# Table of minimum direct gap and surface energy for films that contain nitrogen

I computed the minimum direct gap and surface energy of 17 films that contain nitrogen at the PBEsol level with the unnamed plane-wave code, and the table below summarizes the values.

| crystal | crystal structure | film | minimum direct gap (eV) | surface energy (J/m²) |
|---|---|---|---|---|
| B2PN(11-20) | P3m1 | 8.6 Å | 0.9 | 0.062 |
| AlGa4P2N3(11-20) | R3m | 3.4 Å | 2.4 | 0.545 |
| AcN(10-10) | wurtzite | 3.7 Å | 0.6 | 0.745 |
| YSc2InN4(100) | I-4m2 | 9.3 Å | 1.0 | 1.041 |
| TaZn2N3(100) | Cmc2_1 | 4.9 Å | 2.4 | 1.116 |
| Ca2VN3(001) | C2/c | 5.7 Å | 1.6 | 1.159 |
| ScAlIn2N4(010) | Cm | 3.4 Å | 1.8 | 1.346 |
| NaPN2(110) | I-42d | 7.0 Å | 3.0 | 1.518 |
| ZrZnN2(11-20) | P3m1 | 9.8 Å | 2.4 | 1.548 |
| SiGeN2O(001) | P2_1 | 9.6 Å | 2.9 | 1.579 |
| ScGaN2(10-10) | R-3m | 5.4 Å | 0.9 | 1.647 |
| ScAlGaN3(11-20) | P3m1 | 4.8 Å | 1.5 | 1.794 |
| ScAlN2(010) | Pna2_1 | 13.7 Å | 2.4 | 1.860 |
| SiGeSnN4(010) | P2_1/m | 7.8 Å | 0.3 | 1.912 |
| Sc2GaInN4(010) | P2_1/m | 6.3 Å | 0.8 | 2.031 |
| AlN(110) | zinc blende | 4.6 Å | 2.1 | 2.513 |
| Si3N4(0001) | P6_3/m | 7.3 Å | 1.9 | 2.899 |

Of the crystals in the table, NaPN2(110) has the largest minimum direct gap (3.0 eV) and SiGeSnN4(010) the smallest (0.3 eV). The surface energies show no clear dependence on the minimum direct gaps in this table.